Each of the 13 films with (001) faces in the table has its work function and net spin moment per atom from a calculation with PBE, run in GPAW. The structures used here come from an earlier relaxation with PBEsol.

| crystal | crystal structure | film | work function (eV) | net moment per atom (μB) |
|---|---|---|---|---|
| HfTa2V2Si4(001) | – | 13 Å, V at the surface | 5.0 | 0.195 |
| Co2PtRh(001) | – | 9 Å, Rh at the surface | 4.9 | 1.296 |
| MnSi(001) | P2_13 | 8.9 Å | 4.3 | 0.758 |
| CoS2(001) | Pa-3 | 10.8 Å | 4.8 | 0.000 |
| Co4Pt2Rh3(001) | – | 12 Å, Pt at the surface | 5.3 | 0.923 |
| MnS2(001) | Pa-3 | 10.9 Å | 4.9 | 0.637 |
| Co2Rh(001) | – | 12 Å, Co at the surface | 4.3 | 1.339 |
| CoCu(001) | Pmmn | 5.0 Å | 3.8 | 0.773 |
| Fe(001) | bcc | 11.2 Å | 4.0 | 2.343 |
| TiWMoSi6(001) | – | 10 Å, Ti at the surface | 4.3 | 0.024 |
| CoIr(001) | – | 9 Å, Ir at the surface | 5.1 | 0.789 |
| Fe3NiPt(001) | – | 13 Å, Pt at the surface | 5.0 | 1.799 |
| MnAu2(001) | I4/mmm | 4.3 Å | 4.5 | 1.491 |

The work function does not follow the net spin moment per atom in any clear way within this set.